**Calculated lattice parameter c, Poisson's ratio and elastic constant C33 for crystals of space group P4/mbm**

This table holds lattice parameter c, Poisson's ratio and elastic constant C33 for 6 crystals of space group P4/mbm, each obtained from PBE calculations run in the unnamed plane-wave code.

| crystal | c (Å) | Poisson's ratio | C33 (GPa) |
|---|---|---|---|
| Ca3Mg2 | 4.314 | 0.327 | 23.6 |
| LiY2Si2 | 4.204 | 0.218 | 122.3 |
| HfPbO3 | 4.198 | 0.272 | 321.7 |
| SrHfO3 | 4.180 | 0.234 | 346.4 |
| LiRh2Si2 | 2.760 | 0.318 | 373.7 |
| MgHfO3 | 4.003 | 0.371 | 455.7 |

As a rule, the entries with higher elastic constants C33 show smaller lattice parameters c. The trend breaks for MgHfO3 and LiRh2Si2. Although the elastic constant C33 of MgHfO3 is higher, at 455.7 GPa against 373.7 GPa, its lattice parameter c of 4.003 Å is larger than the 2.760 Å of LiRh2Si2. For the remaining entries the mean elastic constant C33 is 173.2 GPa, against 374.6 GPa for the 3 that contain oxygen.